**Table of volume per atom and band gap for crystals that contain nitrogen**

For 9 crystals that contain nitrogen, the table gives the volume per atom and band gap as calculated with rev-vdW-DF2 using Quantum ESPRESSO. The mean atomic mass is derived from the formula alone.

```
crystal,structure,volume per atom (Å³),mean atomic mass (u),band gap (eV)
NbBrN,Pmn2_1,21.446,62.3,0.0
In2NCl,Pmn2_1,21.773,69.8,0.8
BN,zinc blende,5.932,12.4,4.5
GaB5As2N4,P3m1,11.498,27.5,0.0
Al3B3As2N4,P3m1,11.395,26.6,0.0
BSbN2,Cmm2,12.868,40.1,0.0
B6PN5,P-62m,10.050,13.8,1.1
Al3B3P2N4,P3m1,13.414,19.3,0.0
ScB5N6,P-62m,9.447,15.3,2.4
```

Of the crystals listed, In2NCl has the largest volume per atom, at 21.773 Å³, and BN the smallest, at 5.932 Å³. Crystals with a higher mean atomic mass tend to have a larger volume per atom, though not in every case. One exception is GaB5As2N4. It has a higher mean atomic mass than Al3B3P2N4, 27.5 u against 19.3 u, but a smaller volume per atom, 11.498 Å³ against 13.414 Å³.